Calculated maximum atomic spin moment and gap between filled and empty levels of point defects in crystals that contain oxygen

The following values of maximum atomic spin moment and gap between filled and empty levels for 14 point defects in crystals that contain oxygen are calculated, not measured. The calculations used PBEsol as implemented in GPAW 26.7.0. The geometries come from an earlier relaxation with r2SCAN.

```
crystal,crystal structure,defect,max. spin moment of an atom (μB),gap between filled and empty levels (eV)
Al2O3,R-3,"P-doped, cell of 40 atoms",0.27,0.748
SnSiO4,Cmmm,12.5% N,0.32,0.639
Y2TaNbO8,C2,6.25% P,0.26,0.526
MoPO5,P4/n,10% N,0.73,0.233
MgWO4,P2/c,"Nb-doped, cell of 24 atoms",0.23,0.084
CoH4Cl2O2,C2/m,12.5% Te,2.47,0.041
Ti2N2O,Cc,25% C,0.17,0.000
MgZn2O3,P3m1,16.7% N,0.32,0.000
SrWO4,I4_1/a,"Ta-doped, cell of 24 atoms",0.12,0.000
LiTaO3,R3c,"Ta vacancy, cell of 39 atoms",0.64,0.000
AlCuO2,P6_3/mmc,"Fe-doped, cell of 32 atoms",2.75,0.000
Li3BiO4,P2/c,6.25% F,0.15,0.000
Li3TaO4,I-43m,"Li vacancy, cell of 31 atoms",0.08,0.000
Zr2HfTiO8,I-42m,"Zr vacancy, cell of 23 atoms",0.42,0.000
```

The maximum atomic spin moment ranges from 0.08 μB for the Li vacancy in Li3TaO4 to 2.75 μB for Fe-doped AlCuO2. The gap between filled and empty levels shows no obvious dependence on the maximum atomic spin moment across the table.